Consider the following 10 crystals that contain silver. Their minimum direct gaps were calculated using VASP at the G0W0@PBE level, and the results are given in the table. Before these calculations were made, each structure was relaxed using PBE. Unlike the other columns, the mean atomic mass needs no calculation beyond the formula itself.

```
crystal	structure	minimum direct gap (eV)	mean atomic mass (u)
AgBF4	Cmcm	7.2	32
AgHF2	R-3m	4.8	37
LiAgF2	P3m1	3.8	38
LiAgF2	P6_3/mmc	4.1	38
LiAgCl2	P4/mmm	5.3	46
LiTaNbAgO6	C2	4.4	48
LiTa2AgO6	Cmmm	3.0	57
CsAgF2	P4/mmm	3.9	70
AgBr	rock salt	3.6	94
AgI	rock salt	3.3	117
```

At one end of the range of minimum direct gaps stands AgBF4, with 7.2 eV. At the other end is LiTa2AgO6, with 3.0 eV. As a general tendency, where the mean atomic mass is higher, the minimum direct gap is smaller. Compare LiTaNbAgO6 with LiAgF2 (P3m1). The mean atomic mass of LiTaNbAgO6 is higher (48 u against 38 u), while its minimum direct gap is larger (4.4 eV against 3.8 eV). Likewise, AgBr has a higher mean atomic mass than LiTa2AgO6 (94 u and 57 u respectively), while its minimum direct gap is larger (3.6 eV and 3.0 eV).